**Results for point defects in crystals that contain silicon: substitution energy and change in volume per atom**

Scope: 13 point defects in crystals that contain silicon. Quantities: substitution energy and change in volume per atom. All were calculated with PBE in Quantum ESPRESSO 7.5.

| crystal | crystal structure | defect | substitution energy (eV) | change in volume (%) |
|---|---|---|---|---|
| HfSi2SnO8 | I-4m2 | Ge-doped, cell of 48 atoms | 1.73 | -1.13 |
| WSiC2 | R3m | Cr-doped, cell of 28 atoms | -0.20 | -0.94 |
| Si5Ge | Imm2 | P-doped, cell of 30 atoms | 0.27 | -0.79 |
| TiSi4C5 | R3m | N-doped, cell of 40 atoms | -0.91 | -0.34 |
| Si2N2O | Cmc2_1 | Ge-doped, cell of 30 atoms | 2.85 | 1.30 |
| MgSiN2 | R-3m | In-doped, cell of 28 atoms | 6.07 | 4.92 |
| SiGe2 | P3m1 | N-doped, cell of 24 atoms | 1.54 | -4.43 |
| TiSiC2 | P3m1 | Nb-doped, cell of 36 atoms | 0.95 | 0.56 |
| Si4Ge | R3m | P-doped, cell of 30 atoms | 0.37 | -0.55 |
| Si2GeC | P6_3mc | B-doped, cell of 32 atoms | -1.29 | 1.09 |
| WSi2 | I4/mmm | Al-doped, cell of 27 atoms | 0.08 | 0.57 |
| SiSnC2 | I-42d | Ga-doped, cell of 32 atoms | 0.29 | -1.36 |
| RuSi | P2_13 | As-doped, cell of 32 atoms | 1.41 | 0.96 |

In this table the change in volume per atom and the substitution energy show no clear relation. The change in volume per atom of In-doped MgSiN2 is the largest in the set (4.92 %). The change in volume per atom of N-doped SiGe2 is the smallest (-4.43 %).

Each defect is neutral. Its energy counts atoms as exchanged with the pure elements.